For 10 crystals of space group I4mm, we calculated the density of states near the Fermi level, net spin moment per atom and degree of spin polarisation near the Fermi level. The calculations used PBEsol and were carried out in Quantum ESPRESSO 7.5. The atomic positions and cells come from an earlier relaxation with PBE. The mean atomic mass comes from the formula alone, not from the calculations.

```
crystal    DOS within 0.2 eV of the Fermi level (states/eV per atom)  mean atomic mass (u)  net moment per atom (μB)  degree of spin polarisation (%)
CoNiPd                                                         1.102                    75                     0.960                             68.0
CoPdPt                                                         0.959                   120                     0.901                             63.1
Fe2Co2Ni3                                                      1.002                    58                     1.485                             66.2
FeCoPt                                                         0.957                   103                     1.644                             63.6
CoCuPt                                                         0.919                   106                     0.735                             62.1
CoNiPt                                                         1.145                   104                     0.972                             67.3
CoNiCu                                                         0.920                    60                     0.758                             61.4
FeNi3Pt                                                        1.317                    85                     0.995                             68.7
KLaMoO4                                                        0.342                    48                     0.197                             26.1
Fe2Co2Au3                                                      1.014                   117                     1.344                             69.1
```

The net spin moment per atom spans a range from 0.197 μB for KLaMoO4 to 1.644 μB for FeCoPt. There is a clear tendency here. The degree of spin polarisation near the Fermi level is usually higher when the net spin moment per atom is larger. FeCoPt and CoNiPd go against this tendency. FeCoPt has the larger net spin moment per atom, 1.644 μB against 0.960 μB. Yet its degree of spin polarisation near the Fermi level is lower, 63.6 % against 68.0 %. Among the crystals, 4 contain iron. Their mean net spin moment per atom is 1.367 μB, compared with 0.754 μB for the others.